## Crystals that contain sulfur: calculated effective electron mass and band gap

I calculated effective electron mass and band gap for 7 crystals that contain sulfur with PBEsol+D3(BJ), using GPAW. The results are collected in the table below. I took the crystal structures from a previous relaxation with HSE06. Unlike the other values, the mean atomic mass follows from the formula alone.

| crystal | structure | mean atomic mass (u) | electron mass (mₑ) | band gap (eV) |
|---|---|---|---|---|
| MgCdS2 | P3m1 | 50 | 0.18 | 1.81 |
| SnS2 | I-42d | 61 | 0.37 | 1.97 |
| SnSeS | Pc | 77 | 0.30 | 1.61 |
| AgHgSCl | Pmma | 94 | 0.34 | 1.31 |
| SnSeS | I2_12_12_1 | 77 | 0.30 | 1.64 |
| SrAlGaS4 | P4/nbm | 45 | 0.40 | 2.55 |
| CdAg2SiSe2S2 | C2 | 72 | 0.12 | 0.55 |

In most cases I see a larger band gap go along with a larger effective electron mass. An exception is AgHgSCl: its effective electron mass (0.34 mₑ) is larger than that of MgCdS2 (0.18 mₑ), yet its band gap (1.31 eV) is smaller than that of MgCdS2 (1.81 eV). The largest value of effective electron mass in this set, 0.40 mₑ, is that of SrAlGaS4. The smallest, 0.12 mₑ, is that of CdAg2SiSe2S2.